# Density, band gap and effective electron mass of crystals that contain phosphorus from calculation

Calculations with RPBE in GPAW supply the density, band gap and effective electron mass of the 9 crystals that contain phosphorus gathered in the following table. Unlike the other columns, the mean atomic mass comes from the formula, not from the calculations.

| crystal | structure | density (g/cm³) | mean atomic mass (u) | band gap (eV) | electron mass (mₑ) |
|---|---|---|---|---|---|
| Al5InP6 | P3m1 | 2.7 | 36.30 | 1.28 | 0.355 |
| ScAlGaBP4 | P1 | 2.9 | 34.55 | 0.95 | 0.435 |
| ScAlGaBP4 | Pm | 2.9 | 34.55 | 0.85 | 0.463 |
| Al2AsP | F-43m | 2.9 | 39.96 | 1.58 | 0.334 |
| Al5GaAs3P3 | Pmm2 | 3.2 | 43.53 | 1.40 | 0.313 |
| LiZnP | half-Heusler | 3.5 | 34.43 | 1.42 | 0.132 |
| Li4Zn4AsP3 | P-43m | 3.7 | 38.09 | 1.12 | 0.136 |
| AlGa2As2P | Imm2 | 4.1 | 57.87 | 0.97 | 0.067 |
| Li4Zn4As3P | P-43m | 4.2 | 45.42 | 0.69 | 0.060 |

Across the table, the effective electron mass is largest for ScAlGaBP4 (Pm) (0.463 mₑ) and smallest for Li4Zn4As3P (0.060 mₑ). As a rule, the effective electron mass tends to be smaller where the density is higher. One exception is ScAlGaBP4 (Pm): its density is higher than that of Al5InP6 (2.9 g/cm³ against 2.7 g/cm³), yet its effective electron mass, 0.463 mₑ, is larger than that of Al5InP6, 0.355 mₑ. Among the 3 crystals that contain zinc, the mean effective electron mass is 0.109 mₑ, compared with 0.328 mₑ for the remaining ones.